# Mean nearest-neighbour distance, maximum zone-centre phonon frequency without LO shift and minimum optical phonon frequency of crystals that contain arsenic

We have now calculated the mean nearest-neighbour distance, maximum zone-centre phonon frequency without LO shift and minimum optical phonon frequency for 8 crystals that contain arsenic, using SevenNet-0+D3(BJ) in SevenNet 0.13.0, and the results are collected in the table. We did not calculate the mean atomic mass. It is simply worked out from the formula.

| crystal | structure | mean nearest-neighbour distance (Å) | max. phonon at Γ, no LO shift (cm⁻¹) | min. optical phonon at Γ (cm⁻¹) | mean atomic mass (u) |
|---|---|---|---|---|---|
| SbAsTe2S | R3m | 2.8405 | 200.6 | 35.94 | 96.79 |
| GaIn4Sb3As2 | Cm | 2.6591 | 212.8 | 38.33 | 104.41 |
| NaBiAsBr | R3m | 2.8032 | 164.0 | 41.38 | 96.70 |
| In2AsP | R3m | 2.5673 | 302.2 | 54.25 | 83.88 |
| Al2GaAs3 | P3m1 | 2.4513 | 324.4 | 63.48 | 58.08 |
| Al4SbAs3 | Cm | 2.4682 | 328.0 | 65.39 | 56.81 |
| Ga2AsP | R3m | 2.3772 | 346.1 | 73.65 | 61.34 |
| Sc2AsPO8 | I-4m2 | 1.7163 | 1008.7 | 99.05 | 26.98 |

As a rough rule here, the higher the minimum optical phonon frequency, the smaller the mean nearest-neighbour distance. A case that breaks the pattern is NaBiAsBr next to GaIn4Sb3As2. Its minimum optical phonon frequency is higher, 41.38 cm⁻¹ compared with 38.33 cm⁻¹, and still its mean nearest-neighbour distance is larger, 2.8032 Å compared with 2.6591 Å. If we take only the 3 crystals that contain phosphorus, their mean minimum optical phonon frequency is 75.65 cm⁻¹, while the rest of the table averages 48.90 cm⁻¹. Of the crystals in the table, Sc2AsPO8 has the highest minimum optical phonon frequency, at 99.05 cm⁻¹, and SbAsTe2S the lowest, at 35.94 cm⁻¹.